For 7 crystals of space group F-43m that contain gold, we calculated the density and elastic constant C12 with SevenNet-l3i5, using SevenNet. The results are collected in the table below.

```json
[
  {"crystal": "LaCdCuAu", "density (g/cm³)": 9.58, "C12 (GPa)": 58.1},
  {"crystal": "CuAuPtSn", "density (g/cm³)": 14.00, "C12 (GPa)": 126.2},
  {"crystal": "YCu4Au", "density (g/cm³)": 9.89, "C12 (GPa)": 100.8},
  {"crystal": "CaLiAlAu", "density (g/cm³)": 5.92, "C12 (GPa)": 43.8},
  {"crystal": "InCu2Au", "density (g/cm³)": 11.32, "C12 (GPa)": 116.9},
  {"crystal": "GaNiCuAu", "density (g/cm³)": 11.61, "C12 (GPa)": 160.8},
  {"crystal": "CoCu2Au", "density (g/cm³)": 11.89, "C12 (GPa)": 182.3}
]
```

The values of the density span a range between CaLiAlAu, at 5.92 g/cm³, and CuAuPtSn, at 14.00 g/cm³. In general, the elastic constant C12 is higher where the density is higher, with some exceptions. Compared with GaNiCuAu, CuAuPtSn has a higher density (14.00 g/cm³ versus 11.61 g/cm³) but an elastic constant C12 that is lower (126.2 GPa versus 160.8 GPa), contrary to the general tendency.